The table below lists 6 crystals with the antifluorite structure that contain silicon with their formation energy and lattice parameter a. All values were calculated with PBEsol in VASP 6.6.1.

```json
[
  {"crystal": "Ni2Si", "formation energy (eV/atom)": -0.4325, "a (Å)": 5.255},
  {"crystal": "Pd2Si", "formation energy (eV/atom)": -0.6612, "a (Å)": 5.658},
  {"crystal": "Pt2Si", "formation energy (eV/atom)": -0.7357, "a (Å)": 5.679},
  {"crystal": "Mg2Si", "formation energy (eV/atom)": -0.1584, "a (Å)": 6.325},
  {"crystal": "Si2Sn", "formation energy (eV/atom)": 0.6906, "a (Å)": 6.472},
  {"crystal": "In2Si", "formation energy (eV/atom)": 0.2230, "a (Å)": 6.656}
]
```

- Crystals with a higher formation energy tend to have a larger lattice parameter a as well, though not in every case.
- The tendency does not hold for Ni2Si and Pt2Si. The formation energy of Ni2Si is -0.4325 eV/atom and that of Pt2Si is -0.7357 eV/atom, but the lattice parameter a of Ni2Si (5.255 Å) is smaller than that of Pt2Si (5.679 Å).
- Replacing one element by the next heavier member of its group lowers the formation energy at each step: Ni2Si -0.4325 eV/atom, Pd2Si -0.6612 eV/atom, Pt2Si -0.7357 eV/atom.
- The formation energy ranges from -0.7357 eV/atom for Pt2Si up to 0.6906 eV/atom for Si2Sn.